The following table contains calculated values: the minimum direct gaps of 12 crystals of three elements, obtained with PBE+D2 in ABINIT. The crystal structures had been relaxed with PBEsol before these calculations. The mean atomic mass is not a result of the calculations. It follows directly from the chemical formula.

```
crystal   structure  mean atomic mass (u)  minimum direct gap (eV)
GaAlSb2         R3m                    85                    0.323
Sn4Se3S5         Cm                    73                    0.519
GaAlAs2         R3m                    62                    0.873
AlBP2           R3m                    25                    1.465
Ca5Se4O      I4/mmm                    53                    1.738
MgZnO2         P3m1                    30                    1.865
AlGa2N3      P6_3mc                    35                    2.567
LiNbO3         R-3c                    30                    2.702
ScAl2N3        P3m1                    23                    3.099
AlGaO3           Cm                    29                    3.383
Si3GeO8        Pmmm                    24                    3.911
Al2BN3         P3m1                    18                    4.077
```

A tendency can be seen in the table: a larger minimum direct gap mostly comes with a lower mean atomic mass. Compare AlGa2N3 with AlBP2. The minimum direct gap is larger for AlGa2N3 (2.567 eV, against 1.465 eV), while the mean atomic mass of AlGa2N3 is higher (35 u, against 25 u). Of the crystals listed, Al2BN3 has the largest minimum direct gap, 4.077 eV, and GaAlSb2 the smallest, 0.323 eV. A mean minimum direct gap of 3.248 eV is found for the 3 crystals that contain nitrogen, compared with 1.864 eV for the rest.